## Mean nearest-neighbour distance, maximum zone-centre phonon frequency without LO shift, density and minimum optical phonon frequency computed for crystals that contain boron

This table lists the mean nearest-neighbour distance, maximum zone-centre phonon frequency without LO shift, density and minimum optical phonon frequency of 15 crystals that contain boron, calculated with MACE-MPA-0 in MACE 0.3.16.

```
crystal	structure	mean nearest-neighbour distance (Å)	max. phonon at Γ, no LO shift (cm⁻¹)	density (g/cm³)	min. optical phonon at Γ (cm⁻¹)
FeMoB	P-62m	2.2309	504	8.8	134.8
AlIn6BN8	P-42m	1.9223	715	6.4	90.0
InB3N4	P-43m	1.7164	1005	5.2	232.6
Mn6Zn2BN	P4/mmm	2.0741	702	7.0	108.1
CoB	NiAs type	1.9457	736	7.1	239.3
AgGeB4	Pmmm	2.0394	519	5.8	-221.3
FePdB	Cm	2.1460	496	9.0	78.7
Cr4AlGaB4	Cmmm	2.0285	898	6.1	141.1
In2WB2	Imm2	2.0634	587	9.5	57.9
FePdB2	I-4m2	1.9968	580	8.3	99.3
InBPN	Pmc2_1	1.8657	660	4.9	59.9
BSbO4	P6_422	1.5465	975	3.7	-145.6
Fe2CuPtB4	Pm	1.9831	680	9.6	94.6
Al2B2AsN3	Amm2	1.6474	1106	3.0	83.4
FeMoB2	Pmc2_1	1.9772	721	7.8	111.1
```

Of the crystals listed, FeMoB has the largest mean nearest-neighbour distance (2.2309 Å) and BSbO4 the smallest (1.5465 Å). A larger mean nearest-neighbour distance goes, for most of the crystals, with a lower maximum zone-centre phonon frequency without LO shift. Cr4AlGaB4 and InBPN run against the tendency: with a mean nearest-neighbour distance of 2.0285 Å against 1.8657 Å, Cr4AlGaB4 has the larger mean nearest-neighbour distance, whereas its maximum zone-centre phonon frequency without LO shift, 898 cm⁻¹ against 660 cm⁻¹, is higher. AgGeB4 and Cr4AlGaB4 have nearly the same mean nearest-neighbour distance (2.0394 Å and 2.0285 Å) but clearly different values of the maximum zone-centre phonon frequency without LO shift (519 cm⁻¹ and 898 cm⁻¹).

The table reports imaginary phonon frequencies as negative values. A structure with one or more of these is not stable in the form listed.